Table of maximum shift of a host atom and gap between filled and empty levels for tellurium vacancies

Calculated values, PBEsol in the unnamed code: maximum shift of a host atom and gap between filled and empty levels for 11 tellurium vacancies, one row per crystal.

```
crystal     crystal structure                                                                   defect  max. shift of a host atom (Å)  gap between filled and empty levels (eV)
Bi2Sb2Te5S                 P1                               Te vacancy (site 5 of 5), cell of 29 atoms                           0.36                                      0.26
BeTeO4                    I-4                                             Te vacancy, cell of 29 atoms                           1.19                                      1.00
Bi3SbTe5Se                  –                        Te vacancy (site 5 of 5), sheet, cell of 19 atoms                           0.20                                      0.42
Sn3Te2S                 P-3m1                                             Te vacancy, cell of 23 atoms                           0.39                                      0.00
HgTe                   P3_221  Te vacancy, +2.25% biaxial strain in the (0001) plane, cell of 23 atoms                           0.87                                      0.63
Cd3Hg3Te5S                 Cm                               Te vacancy (site 3 of 5), cell of 35 atoms                           1.47                                      0.37
HfTeSe                      –                                      Te vacancy, sheet, cell of 47 atoms                           0.35                                      0.00
ZnHg2Te3                   Cm                               Te vacancy (site 3 of 6), cell of 23 atoms                           1.43                                      0.25
ScBiSb2Te6                  –                        Te vacancy (site 2 of 6), sheet, cell of 19 atoms                           0.20                                      0.40
MoTe4Br                     –                        Te vacancy (site 1 of 4), sheet, cell of 35 atoms                           0.50                                      0.69
Zn3TeO6                    R3                                             Te vacancy, cell of 39 atoms                           0.44                                      0.00
```

Sorting by the gap between filled and empty levels does not bring the maximum shift of a host atom into any recognisable order.